Here are 12 crystals that contain oxygen with their effective hole mass and mean nearest-neighbour distance. Every value comes from a HISS calculation run in the unnamed code. Whether all of these crystals can be made remains an open question that calculations of this kind do not answer, and some exist only on paper.

```
crystal                    hole mass (mₑ)  mean nearest-neighbour distance (Å)
ScGaO3 (R-3c)                       1.197                                1.961
LuGaO3 (R-3c)                       1.402                                1.992
Zn2SiSnO6 (R3)                      2.619                                1.849
GdYSc2O6 (Pmn2_1)                   0.974                                2.115
CaGeO3 (cubic perovskite)           0.911                                2.009
Y2TaN3O (Immm)                      0.324                                2.052
KLiNb2O6 (R3)                       1.421                                1.962
SiPb2O4 (I4/mmm)                    0.703                                2.007
Sc2TaN3O (Immm)                     0.608                                1.931
Li3AlGa2O6 (P-31m)                  1.129                                1.985
La2TaN3O (Immm)                     0.398                                2.137
HfZn2SiO6 (R3)                      3.269                                1.850
```

No crystal in the table exceeds the effective hole mass of HfZn2SiO6, at 3.269 mₑ, and none falls below that of Y2TaN3O, at 0.324 mₑ. There is a clear tendency here for a larger effective hole mass to come with a smaller mean nearest-neighbour distance.

LuGaO3 and Sc2TaN3O go against this trend. LuGaO3 has the larger effective hole mass (1.402 mₑ against 0.608 mₑ), yet its mean nearest-neighbour distance is larger, at 1.992 Å against 1.931 Å. The comparison of GdYSc2O6 with SiPb2O4 also goes against the trend. The effective hole mass of GdYSc2O6 is larger (0.974 mₑ versus 0.703 mₑ), while its mean nearest-neighbour distance (2.115 Å) is larger than that of SiPb2O4 (2.007 Å). Split the table in two. The 3 crystals that contain silicon average 2.197 mₑ in effective hole mass, the others 0.929 mₑ.